Calculated mean nearest-neighbour distance and minimum direct gap of crystals that contain silicon

For 14 crystals that contain silicon, the table gives the mean nearest-neighbour distance and minimum direct gap as calculated with MS2 in VASP 6.6.1.

```
crystal,mean nearest-neighbour distance (Å),minimum direct gap (eV)
SiGe (P-3m1),2.3903,1.1
Si3Ge5Sn2 (I-4m2),2.4673,0.4
HfSi2GeO8 (I-4m2),1.6928,1.9
SiO2 (P6_222),1.6085,6.3
HfSi2SnO8 (I-4m2),1.7060,3.5
MgSiO3 (R-3),1.8113,6.8
SiGeO4 (Cmmm),1.8062,3.4
SiO2 (C222_1),1.6064,6.1
Hf3Si3N8 (R3),1.7958,3.0
SiGe (wurtzite),2.4010,1.0
Si5GeSnC5 (R3),1.9438,2.5
Si7GeSn2 (Imm2),2.4249,0.2
SiGe7 (Pmm2),2.4336,0.8
SiGe (Ama2),2.3779,0.8
```

- As a tendency, crystals whose minimum direct gap is larger have a smaller mean nearest-neighbour distance.
- A counterexample is MgSiO3, whose minimum direct gap of 6.8 eV is larger than the 1.9 eV of HfSi2GeO8, while its mean nearest-neighbour distance, 1.8113 Å, is larger than the 1.6928 Å found for HfSi2GeO8.
- No crystal in the table exceeds the mean nearest-neighbour distance of Si3Ge5Sn2 (2.4673 Å), and none falls below that of SiO2 (C222_1) (1.6064 Å).